Each row is one of 12 phosphorus-doped crystals that contain germanium. The columns hold substitution energy and distance to the site's neighbours. The values come from PET-OMat-S calculations run in UPET.

\begin{tabular}{lrrrr}
\hline
crystal & crystal structure & defect & substitution energy (eV) & mean distance to neighbours (Å) \\
\hline
GeSn2C & P-4m2 & P-doped, cell of 32 atoms & -0.42 & 2.586 \\
Si7Ge5 & R3 & P-doped, cell of 24 atoms & 0.14 & 2.378 \\
Si3Ge & Pm & P-doped, cell of 24 atoms & 0.21 & 2.392 \\
Si5Ge & Imm2 & P-doped, cell of 30 atoms & 0.12 & 2.380 \\
GeSeS & – & P-doped, sheet, cell of 36 atoms & 1.26 & 2.432 \\
ZnCu2GeSe4 & I-42m & P-doped, cell of 32 atoms & 0.62 & 2.279 \\
Si7Ge8Sn & Cm & P-doped, cell of 32 atoms & 0.10 & 2.373 \\
SiGe & Pmma & P-doped, cell of 32 atoms & 0.15 & 2.404 \\
La3CuGeSe7 & P6\_3 & P-doped, cell of 24 atoms & 1.84 & 2.249 \\
Ge2Sn & P3m1 & P-doped, cell of 24 atoms & 0.27 & 2.479 \\
GeSn6C5 & P3m1 & P-doped, cell of 36 atoms & -0.85 & 1.781 \\
Ge2Se3S & C2 & P-doped, +2\% biaxial strain in the (100) plane, cell of 36 atoms & 1.42 & 2.318 \\
\hline
\end{tabular}

The distance to the site's neighbours ranges from 1.781 Å for P-doped GeSn6C5 to 2.586 Å for P-doped GeSn2C. The substitution energies and the distances to the site's neighbours in this table are not clearly related.

Only neutral defects are included. The reservoir for exchanged atoms is the pure elements.